## Summary of ionisation energy, mean nearest-neighbour distance, electron affinity and band gap for films that contain oxygen

This table holds calculated ionisation energy, mean nearest-neighbour distance, electron affinity and band gap for 18 films that contain oxygen, obtained with PBE in Quantum ESPRESSO.

| crystal | crystal structure | film | ionisation energy (eV) | mean nearest-neighbour distance (Å) | electron affinity (eV) | band gap (eV) |
|---|---|---|---|---|---|---|
| La2TeO2(101) | I4/mmm | 3.9 Å | 3.421 | 2.44 | 1.448 | 1.973 |
| La4Y2O9(100) | C2/m | 13.5 Å | 3.765 | 2.29 | 2.236 | 1.529 |
| Ca4ZnO5(110) | I4/m | 5.3 Å | 3.200 | 2.15 | 1.457 | 1.743 |
| GaBiO3(001) | C2/m | 20.7 Å | 5.030 | 2.05 | 3.180 | 1.850 |
| ZrTiPb2O6(010) | Amm2 | 8.0 Å | 5.085 | 2.02 | 2.512 | 2.573 |
| ZrHfO4(100) | I-4m2 | 8.0 Å | 6.709 | 2.00 | 2.731 | 3.978 |
| Mg2ZnCdO4(11-20) | R3m | 6.2 Å | 5.232 | 2.00 | 4.046 | 1.187 |
| ZnCdO2(11-20) | R3m | 6.9 Å | 5.731 | 1.98 | 4.820 | 0.911 |
| ZrTiO4(100) | C2/m | 5.1 Å | 5.930 | 1.97 | 3.628 | 2.303 |
| BaO2(001) | I4/mmm | 3.5 Å | 4.222 | 1.96 | 1.477 | 2.745 |
| Ta2O5(010) | Pmmn | 6.6 Å | 5.617 | 1.94 | 3.651 | 1.966 |
| CaMnO3(100) | Pnma | 10.7 Å | 5.483 | 1.93 | 5.134 | 0.349 |
| LaYCu2O4(11-20) | – | 8 Å, Y at the surface | 4.361 | 1.93 | 2.135 | 2.226 |
| TaNbO5(010) | Cm | 5.8 Å | 6.229 | 1.87 | 3.715 | 2.514 |
| MgTi2O5(001) | Cmcm | 15.2 Å | 6.108 | 1.87 | 3.899 | 2.210 |
| TiO2(100) | I4_1/amd | 7.6 Å | 7.185 | 1.86 | 4.801 | 2.385 |
| YVO4(001) | I4_1/a | 5.7 Å | 7.326 | 1.81 | 4.238 | 3.088 |
| SiGeO4(010) | Pc | 14.3 Å | 8.004 | 1.65 | 5.156 | 2.848 |

Where the ionisation energy was higher, the mean nearest-neighbour distance was usually smaller. ZrHfO4(100) and CaMnO3(100) went against this. ZrHfO4(100) had the higher ionisation energy, 6.709 eV against 5.483 eV, but its mean nearest-neighbour distance, 2.00 Å, was larger than the 1.93 Å of CaMnO3(100). For mean nearest-neighbour distance, the extremes were La2TeO2(101) at 2.44 Å and SiGeO4(010) at 1.65 Å.